Computed surface energy, work function and density of states near the Fermi level for a set of films with (11-20) faces

For 8 films with (11-20) faces, the surface energy, work function and density of states near the Fermi level were calculated with PBE, using CP2K 2026.2. The results are gathered in the table below.

| crystal | crystal structure | film | surface energy (J/m²) | work function (eV) | DOS within 0.2 eV of the Fermi level (states/eV per atom) |
|---|---|---|---|---|---|
| InAuSn(11-20) | P3m1 | 5.6 Å | 0.5 | 4.157 | 0.59 |
| LaCuAg(11-20) | P-6m2 | 4.6 Å | 0.9 | 3.731 | 1.09 |
| Lu(11-20) | hcp | 10.5 Å | 1.2 | 2.854 | 1.83 |
| ScNb(11-20) | WC type | 9.2 Å | 1.3 | 3.082 | 1.32 |
| TiNiSi4(11-20) | R-3m | 7.3 Å | 1.4 | 4.620 | 0.48 |
| Co2NiSi6(11-20) | P-3m1 | 7.6 Å | 1.6 | 5.065 | 0.57 |
| IrRu(11-20) | R-3m | 8.1 Å | 3.0 | 4.517 | 1.32 |
| Re(11-20) | hcp | 5.5 Å | 3.3 | 4.742 | 0.97 |

Of all the crystals listed, Lu(11-20) has the highest density of states near the Fermi level, at 1.83 states/eV per atom. The lowest density of states near the Fermi level belongs to TiNiSi4(11-20), at 0.48 states/eV per atom. Crystals with a larger work function tend to have a lower density of states near the Fermi level. IrRu(11-20) and LaCuAg(11-20) are one example that goes against this tendency. IrRu(11-20) has the larger work function (4.517 eV against 3.731 eV), but its density of states near the Fermi level is higher: 1.32 states/eV per atom against 1.09 states/eV per atom.